### Results for crystals of space group I4/m that contain oxygen: lattice parameter c and volume per atom

For 9 crystals of space group I4/m that contain oxygen, the lattice parameter c and volume per atom were calculated with SevenNet-l3i5+D3(BJ), using SevenNet, and are collected in the table below. Unlike the other columns, the mean atomic mass comes from the formula alone and was not calculated.

| crystal | mean atomic mass (u) | c (Å) | volume per atom (Å³) |
|---|---|---|---|
| Sr2TiSnO6 | 43.78 | 8.0870 | 12.733 |
| Ca2TiSnO6 | 34.27 | 7.9939 | 11.997 |
| Sr2TaGaO6 | 52.19 | 7.9792 | 12.430 |
| Sr2HfTiO6 | 49.76 | 8.0863 | 12.831 |
| Sr2ZrTiO6 | 41.03 | 8.1489 | 13.047 |
| Sr2ZrHfO6 | 54.09 | 8.3570 | 13.899 |
| Ba2ZrPbO6 | 66.91 | 8.5888 | 15.567 |
| Sr2TiPbO6 | 52.63 | 8.3030 | 13.433 |
| Ca2TaGaO6 | 42.68 | 7.8890 | 11.696 |

As a tendency, a larger lattice parameter c goes with a larger volume per atom. A few crystals may depart from it. Not every pair follows the tendency. Sr2TiSnO6 has the larger lattice parameter c (8.0870 Å, compared with 8.0863 Å for Sr2HfTiO6), yet its volume per atom is smaller (12.733 Å³, compared with 12.831 Å³). The 3 crystals that contain zirconium have a mean volume per atom of 14.171 Å³. For the others, the mean is 12.520 Å³.